### Calculated electron affinity, minimum direct gap and ionisation energy of films that contain indium

The table lists the electron affinity, minimum direct gap and ionisation energy of 11 films that contain indium. All values come from calculations with LDA in PySCF. A separate method, PBEsol, supplies the relaxed crystal structures used here.

<table>
<tr><th>crystal</th><th>crystal structure</th><th>film</th><th>electron affinity (eV)</th><th>minimum direct gap (eV)</th><th>ionisation energy (eV)</th></tr>
<tr><td>Al2InAs2P(100)</td><td>I-4m2</td><td>4.1 Å</td><td>3.86</td><td>1.63</td><td>5.40</td></tr>
<tr><td>AlIn2SbAs2(010)</td><td>Imm2</td><td>8.7 Å</td><td>4.19</td><td>0.71</td><td>4.87</td></tr>
<tr><td>In3As2P(110)</td><td>C222_1</td><td>17.1 Å</td><td>4.20</td><td>0.76</td><td>4.96</td></tr>
<tr><td>In4SbPN2(100)</td><td>–</td><td>8 Å, Sb at the surface</td><td>4.30</td><td>0.97</td><td>5.26</td></tr>
<tr><td>InAs(110)</td><td>zinc blende</td><td>10.7 Å</td><td>4.38</td><td>0.57</td><td>4.95</td></tr>
<tr><td>In4AsPN2(100)</td><td>–</td><td>8 Å, As at the surface</td><td>4.56</td><td>0.91</td><td>5.43</td></tr>
<tr><td>In2PN(100)</td><td>–</td><td>8 Å, P at the surface</td><td>4.74</td><td>0.91</td><td>5.56</td></tr>
<tr><td>In2CS(11-20)</td><td>P3m1</td><td>7.6 Å</td><td>4.85</td><td>0.51</td><td>5.30</td></tr>
<tr><td>AlIn4P5(11-20)</td><td>R3m</td><td>6.1 Å</td><td>4.95</td><td>0.69</td><td>5.51</td></tr>
<tr><td>In2SeS(100)</td><td>Pmn2_1</td><td>6.1 Å</td><td>5.01</td><td>0.68</td><td>5.64</td></tr>
<tr><td>Al2InAsP2(11-20)</td><td>P3m1</td><td>6.0 Å</td><td>5.25</td><td>0.52</td><td>5.72</td></tr>
</table>

In most pairs of crystals, the one with the larger electron affinity has the smaller minimum direct gap. Compared with AlIn2SbAs2(010), In4AsPN2(100) has a larger electron affinity (4.56 eV against 4.19 eV) and still a minimum direct gap that is larger (0.91 eV against 0.71 eV). A mean minimum direct gap of 0.91 eV holds for the 7 crystals that contain phosphorus, against 0.62 eV for the rest. The table places Al2InAs2P(100) at the top in minimum direct gap with 1.63 eV and In2CS(11-20) at the bottom with 0.51 eV.